Using r2SCAN as implemented in GPAW, the effective electron mass and band gap were calculated for 7 crystals of space group C222. The results are shown below. The crystal structures used here had been relaxed beforehand with PBE. No calculation is needed for the mean atomic mass, which is determined by the formula alone.

\begin{tabular}{lrrr}
\hline
crystal & electron mass (mₑ) & mean atomic mass (u) & band gap (eV) \\
\hline
Ga3In3As4P2 & 0.03 & 76.27 & 0.390 \\
AlGa2In3As4P2 & 0.06 & 72.71 & 0.730 \\
Al3In3As4P2 & 0.10 & 65.59 & 1.290 \\
Al4Ga2SbAs4P & 0.15 & 58.32 & 1.429 \\
Hf2GeO6 & 0.62 & 58.40 & 4.885 \\
Zr2GeO6 & 0.66 & 39.01 & 5.016 \\
GeC2O6 & 0.67 & 21.41 & 4.638 \\
\hline
\end{tabular}

The band gap ranges from 0.390 eV for Ga3In3As4P2 up to 5.016 eV for Zr2GeO6. Crystals with a larger band gap mostly have a larger effective electron mass as well. Not every pair follows this. Although Hf2GeO6 has a larger band gap than GeC2O6 (4.885 eV against 4.638 eV), its effective electron mass is smaller (0.62 mₑ against 0.67 mₑ). If we separate the 3 crystals that contain germanium from the rest, the mean band gap is 4.846 eV for the first group and 0.960 eV for the second.